**Table of defect formation energy, gap between filled and empty levels and outward shift of the neighbours: point defects in crystals that contain nitrogen**

Calculated with PBEsol in the unnamed code, the defect formation energy, gap between filled and empty levels and outward shift of the neighbours of 20 point defects in crystals that contain nitrogen are listed here.

```
crystal        crystal structure                                                                                              defect  defect formation energy (eV)  gap between filled and empty levels (eV)  mean outward shift of neighbours (Å)
TiSiN2O                       Cc                                                                        Si vacancy, cell of 29 atoms                          9.96                                     0.752                                 0.307
ScAlN2                    P4/mmm                                                                        Al vacancy, cell of 63 atoms                          5.64                                     0.000                                 0.237
Sc6InN7                     C2/m                                                          Sc vacancy (site 3 of 3), cell of 41 atoms                          9.58                                     0.000                                 0.146
SiGe5N8                       Cc                                                          Ge vacancy (site 3 of 5), cell of 27 atoms                          9.45                                     0.000                                 0.088
AlGaPN                    Pmn2_1                                                                  Ga-on-P antisite, cell of 32 atoms                          2.15                                     0.113                                 0.082
YSc3AlN5                      Cm                                                  N vacancy (next to 4 Sc and 2 Y), cell of 49 atoms                          3.52                                     0.000                                 0.074
Sc3AlN4                     R-3m                                                          N vacancy (next to 6 Sc), cell of 31 atoms                          3.84                                     0.000                                 0.058
Y3ScAl4In4N12               P3m1                                                           N vacancy (site 1 of 6), cell of 23 atoms                          3.84                                     0.000                                 0.052
GaAlN2                       R3m                                                                 Ga-on-Al antisite, cell of 28 atoms                          1.72                                     2.565                                 0.048
Sc3Ga2InN6                    Cm                                                   In-on-Sc antisite (site 2 of 3), cell of 24 atoms                          4.72                                     1.764                                 0.046
YSc2InN4                   I-4m2  N vacancy (next to 2 In, 3 Sc and 1 Y), −0.75% biaxial strain in the (001) plane, cell of 39 atoms                          2.08                                     0.000                                 0.043
Sc3GaN4                   P4/mmm                                                 N vacancy (next to 4 Ga and 2 Sc), cell of 31 atoms                          1.88                                     0.000                                 0.037
Ta3NbN4O4                     Cm                                                           O vacancy (site 4 of 4), cell of 35 atoms                          5.74                                     0.130                                 0.017
ScAl2InN4                    I-4                                                                         N vacancy, cell of 31 atoms                          3.68                                     0.000                                -0.033
Si2GeN4                   P2_1/m                                                                 Si-on-Ge antisite, cell of 42 atoms                         -2.48                                     3.640                                -0.081
Sc2GaIn2N5                   R3m                                                   Ga-on-In antisite (site 2 of 2), cell of 30 atoms                         -0.49                                     0.918                                -0.097
AlGaIn2N4                   P2_1                                                 N vacancy (next to 1 Ga and 3 In), cell of 31 atoms                          1.71                                     0.000                                -0.100
Al2GaInN4                  P-42m                                                                 Ga-on-In antisite, cell of 32 atoms                         -1.46                                     1.947                                -0.146
LiH3C3N3ClO3                 R3m                                                                         O vacancy, cell of 27 atoms                          4.40                                     3.254                                -0.197
AlGa6P4N3                    R3m                                                     N-on-P antisite (site 2 of 4), cell of 56 atoms                         -0.16                                     0.000                                -0.274
```

Defect formation energy and outward shift of the neighbours tend to rise together in this table. The O vacancy in Ta3NbN4O4 and the Ga-on-P antisite in AlGaPN go against this tendency. The defect formation energy of the O vacancy in Ta3NbN4O4 is 5.74 eV and that of the Ga-on-P antisite in AlGaPN is 2.15 eV, but the outward shift of the neighbours of the O vacancy in Ta3NbN4O4, 0.017 Å, is smaller than that of the Ga-on-P antisite in AlGaPN, 0.082 Å. The tendency likewise fails for the O vacancy in LiH3C3N3ClO3 against the Ga-on-Al antisite in GaAlN2: a higher defect formation energy (4.40 eV against 1.72 eV) goes with a smaller outward shift of the neighbours (-0.197 Å against 0.048 Å). Of all entries, the Si vacancy in TiSiN2O has the highest defect formation energy (9.96 eV) and the Si-on-Ge antisite in Si2GeN4 the lowest (-2.48 eV). For the 3 crystals that contain oxygen, the defect formation energy averages 6.70 eV. The remaining crystals average 2.90 eV. The defects carry no charge, and their energies assume exchange of atoms with the pure elements.